# Maximum zone-centre phonon frequency without LO shift, formation energy and elastic constant C44 for a set of crystals that contain oxygen

For each of 9 crystals that contain oxygen, the table gives maximum zone-centre phonon frequency without LO shift, formation energy and elastic constant C44. Values are results of PBEsol calculations carried out with GPAW.

| crystal | max. phonon at Γ, no LO shift (cm⁻¹) | formation energy (eV/atom) | C44 (GPa) |
|---|---|---|---|
| MgAl4CdO8 (F-43m) | 801.1 | -2.74 | 114.2 |
| CaHfSO2 (P4/mmm) | 569.1 | -2.68 | 36.8 |
| PbTiO3 (cubic perovskite) | 490.0 | -2.35 | 99.6 |
| K2NbSbO6 (Fm-3m) | 843.0 | -2.14 | 99.9 |
| ZnSiO3 (R32) | 790.7 | -2.11 | 87.2 |
| Ba2ZnTeO6 (Fm-3m) | 684.4 | -2.08 | 90.1 |
| SnO2 (P3_221) | 759.8 | -1.37 | 1.2 |
| CdO (zinc blende) | 334.7 | -1.00 | 28.1 |
| AgBiO2 (R-3m) | 549.0 | -0.60 | 7.7 |

There is a tendency for the elastic constant C44 to be lower in crystals whose formation energy is higher, with some exceptions. The tendency does not hold for K2NbSbO6 compared with CaHfSO2. With a higher formation energy (-2.14 eV/atom, against -2.68 eV/atom for CaHfSO2), K2NbSbO6 has a higher elastic constant C44, 99.9 GPa against 36.8 GPa. In this table the elastic constant C44 is highest for MgAl4CdO8 and lowest for SnO2, with values of 114.2 GPa and 1.2 GPa.

It is not shown here that all of these crystals are obtainable. Several may exist only on paper.